### Calculated formation energy and mean nearest-neighbour distance for a set of crystals that contain chlorine

The following table reports calculated values of the formation energy and mean nearest-neighbour distance for 16 crystals that contain chlorine, obtained at the PET-OMat-S+D3(BJ) level in UPET.

| crystal | structure | formation energy (eV/atom) | mean nearest-neighbour distance (Å) |
|---|---|---|---|
| BiPN2Cl4 | Cm | -0.338 | 1.982 |
| HfTi3N4Cl4 | Cmm2 | -1.795 | 2.160 |
| ZnSCl | P2_1/m | -0.840 | 2.386 |
| ZnHgCl4 | P-4m2 | -1.070 | 2.416 |
| Sc2PBrCl2 | P2/m | -1.632 | 2.484 |
| Nb2Br5Cl3 | Cm | -1.286 | 2.495 |
| Cd4AsPCl2 | P1 | -0.432 | 2.531 |
| K2PdCl4 | P4/mmm | -1.619 | 2.576 |
| Ca4Cd4AsP3Cl4 | P-6m2 | -1.115 | 2.643 |
| Ca4Cd4As3PCl4 | P-6m2 | -1.128 | 2.659 |
| CaCdCl4 | C2/m | -2.009 | 2.677 |
| CaCl2 | Pnnm | -2.703 | 2.728 |
| Na2La2AsCl5 | I4/mmm | -2.014 | 2.825 |
| CsRbIn2BrCl5 | Imm2 | -1.666 | 2.833 |
| LaYCl6 | P-6 | -2.672 | 2.854 |
| Na2La2BiCl5 | I4/mmm | -1.854 | 2.889 |

The mean nearest-neighbour distance spans the range from 1.982 Å for BiPN2Cl4 to 2.889 Å for Na2La2BiCl5. In most of these crystals a higher formation energy is matched by a smaller mean nearest-neighbour distance, although this holds as a tendency rather than a rule. A counterexample is provided by Ca4Cd4AsP3Cl4, whose formation energy is higher than that of HfTi3N4Cl4 (-1.115 eV/atom against -1.795 eV/atom) while its mean nearest-neighbour distance is larger (2.643 Å against 2.160 Å).